**Work function and surface energy of films with (001) faces**

This section reports the work function and surface energy of 9 films with (001) faces. The values were computed at the PBE level using Quantum ESPRESSO 7.5.

| crystal | crystal structure | film | work function (eV) | surface energy (J/m²) |
|---|---|---|---|---|
| TiN(001) | rock salt | 12.7 Å | 2.9 | 1.22 |
| Ti2N(001) | I4_1/amd | 4.4 Å | 3.3 | 1.72 |
| ZrHf2C3(001) | Immm | 19.8 Å | 3.6 | 3.56 |
| HfTiN2(001) | Pmmn | 5.3 Å | 3.8 | 2.22 |
| TiSiGe(001) | C2/c | 4.3 Å | 3.9 | 1.53 |
| Ta3Si4Ge2(001) | C2 | 6.7 Å | 4.2 | 1.98 |
| CoIrSi2(001) | P2_1 | 4.6 Å | 4.7 | 1.48 |
| Au(001) | bcc | 5.0 Å | 4.9 | 1.05 |
| Pt2Mo(001) | Immm | 4.2 Å | 5.6 | 2.41 |

The work function and the surface energy appear to vary independently of each other within this set. Among the 3 entries that contain nitrogen, the mean work function is 3.3 eV. Among the other entries, it is 4.5 eV.